We have now calculated the elastic constant C44, bulk modulus, shear modulus and transverse speed of sound for 12 crystals of four elements, using MACE-MPA-0 in MACE, and the results are collected in the table.

```
crystal	C44 (GPa)	bulk modulus (GPa)	shear modulus (GPa)	transverse speed of sound (km/s)
MgTi4ZnS8 (F-43m)	35	85.51	28	2.9
Mn2NiPdSb2 (R3m)	36	97.02	36	2.2
Zr2Ta3C2N3 (I4mm)	60	311.26	111	3.1
LaMg2SbO6 (R-3)	68	133.34	74	3.8
Sr3Hf2TaO9 (P4/mmm)	69	166.76	89	3.4
ZnCoRuGe (F-43m)	71	190.20	66	2.6
Ba2TiPbO6 (Fm-3m)	73	130.95	73	3.2
ZrMoCN (P3m1)	82	235.48	100	3.6
Rb2TaNbO6 (P4/mmm)	102	168.90	113	4.1
Cs2TaNbO6 (Fm-3m)	105	166.24	106	3.8
Sc2AlGaO6 (P-6m2)	117	176.30	89	4.6
Sc2AlGaN4 (P4/mmm)	137	197.91	124	5.1
```

Of the crystals in the table, Sc2AlGaN4 has the highest elastic constant C44, at 137 GPa, and MgTi4ZnS8 the lowest, at 35 GPa. Where the elastic constant C44 is higher, the transverse speed of sound is usually higher too. A case that breaks the pattern is Ba2TiPbO6 next to LaMg2SbO6. Its elastic constant C44 is higher, 73 GPa compared with 68 GPa, and still its transverse speed of sound is lower, 3.2 km/s compared with 3.8 km/s. Not every crystal in this list is known to be makeable, and calculations like these cannot tell us. Some exist only on paper.